### Films with (0001) faces, calculated electron affinity, ionisation energy and band gap

The table lists electron affinity, ionisation energy and band gap for 11 films with (0001) faces, calculated with HSE06 in VASP. The geometries come from an earlier relaxation with PBEsol.

```
crystal        crystal structure                    film  electron affinity (eV)  ionisation energy (eV)  band gap (eV)
ScAl3O6(0001)                  –  9 Å, Sc at the surface                   1.172                    3.88            2.7
In2O3(0001)                 R-3c                   9.7 Å                   4.669                    7.54            2.9
SiO2(0001)                P3_221                   7.3 Å                   4.334                    9.69            5.4
Te(0001)                  P3_121                  11.9 Å                   4.920                    5.38            0.5
Gd2O3(0001)                P-3m1                  17.5 Å                   1.690                    6.95            5.3
SnO2(0001)                P3_221                   8.3 Å                   5.216                    8.56            3.3
Sn3N4(0001)               P6_3/m                   6.9 Å                   4.912                    5.85            0.9
Na3Sb(0001)             P6_3/mmc                   9.5 Å                   2.026                    3.18            1.2
Li3Bi(0001)             P6_3/mmc                  16.9 Å                   2.200                    3.26            1.1
GeO2(0001)                P3_221                   9.5 Å                   4.363                    9.57            5.2
LaCl3(0001)               P6_3/m                   4.3 Å                   2.605                    9.22            6.6
```

The ionisation energy is highest for SiO2(0001), at 9.69 eV, and lowest for Na3Sb(0001), at 3.18 eV. As ionisation energy rises, band gap mostly rises too. Against this tendency, the ionisation energy of Te(0001) exceeds that of Na3Sb(0001) (5.38 eV against 3.18 eV), while its band gap is smaller: 0.5 eV against 1.2 eV. Averaged over the 6 crystals that contain oxygen, the ionisation energy is 7.70 eV. Over the remaining crystals it is 5.38 eV.